# The change in volume per atom, distance to the site's neighbours and gap between filled and empty levels of point defects in crystals that contain germanium

This table holds calculated values, not measured ones: the change in volume per atom, distance to the site's neighbours and gap between filled and empty levels of 13 point defects in crystals that contain germanium, obtained with HSE06 in the unnamed code.

```
crystal    crystal structure                      defect  change in volume (%)  mean distance to neighbours (Å)  gap between filled and empty levels (eV)
Ge                  P6_3/mmc  Li-doped, cell of 32 atoms                 0.565                            2.525                                       0.0
ZnGeP2                 I-42d  Ga-doped, cell of 40 atoms                 0.249                            2.379                                       0.0
Si6Ge3Sn                Imm2  As-doped, cell of 30 atoms                 0.176                            2.457                                       0.0
Al6Ge5                  R-3c  Ga-doped, cell of 66 atoms                 0.027                            2.587                                       0.0
Na2Ge3P3                C2/m  Mg-doped, cell of 32 atoms                -0.984                            3.316                                       0.0
CdGeP2                 I-42d  Se-doped, cell of 32 atoms                 1.650                            2.509                                       0.9
Ga4GeO8                 C2/m                     12.5% S                 8.959                            2.288                                       0.9
Cu2HgGeS4             Pmn2_1  Cd-doped, cell of 32 atoms                -0.072                            2.552                                       1.3
CaTiGeO5                C2/c  Bi-doped, cell of 32 atoms                 2.724                            2.072                                       1.4
Ge3N4                 P6_3/m  Pt-doped, cell of 28 atoms                -0.232                            2.000                                       1.6
GeSe2                  I-42d  Si-doped, cell of 48 atoms                -0.429                            2.283                                       2.7
GeO2                  P3_121                    16.7% Se                20.567                            2.309                                       3.2
CaGe2O5                  P-1                    3.33% Se                 3.058                            2.342                                       3.7
```

On the whole, the distance to the site's neighbours is smaller where the gap between filled and empty levels is larger, though not in every case. Cd-doped Cu2HgGeS4 and Ga-doped ZnGeP2 go against this: with 1.3 eV against 0.0 eV, Cd-doped Cu2HgGeS4 has the larger gap between filled and empty levels, while its distance to the site's neighbours (2.552 Å) is larger than that of Ga-doped ZnGeP2 (2.379 Å). The same kind of exception occurs with CaGe2O5 with 3.33% Se and Bi-doped CaTiGeO5. Although CaGe2O5 with 3.33% Se has a larger gap between filled and empty levels (3.7 eV, versus 1.4 eV for Bi-doped CaTiGeO5), its distance to the site's neighbours is larger, namely 2.342 Å versus 2.072 Å.